## Crystals that contain gallium: band gaps

Calculations with HSE06@PBE in GPAW gave the band gaps of the 9 crystals that contain gallium listed here. The geometries used here came from an earlier relaxation with r2SCAN. The mean atomic mass was not a calculated result. It followed directly from the chemical formula.

| crystal | structure | mean atomic mass (u) | band gap (eV) |
|---|---|---|---|
| Al5GaSb6 | Pmm2 | 77.93 | 1.52 |
| Ga4Cl7 | R-3m | 47.91 | 3.96 |
| AlGaCdS4 | I-4 | 48.19 | 3.48 |
| Ga4P3F3 | Cm | 42.88 | 2.89 |
| GaAs | R-3m | 72.32 | 0.74 |
| Ga2InBN4 | P3m1 | 40.14 | 2.03 |
| Ga2InN3 | P6_3mc | 49.38 | 1.65 |
| GaP | wurtzite | 50.35 | 2.14 |
| Ga2InAsP2 | Cm | 65.19 | 1.59 |

The crystals with the larger band gap generally had the lower mean atomic mass. The tendency did not hold for AlGaCdS4 and Ga2InBN4. With a larger band gap (3.48 eV against 2.03 eV), AlGaCdS4 nevertheless had the higher mean atomic mass of the two (48.19 u against 40.14 u). The largest band gap was calculated for Ga4Cl7, at 3.96 eV, and the smallest band gap for GaAs, at 0.74 eV.

The calculations did not settle whether each of these crystals can be made. Some of them exist only on paper.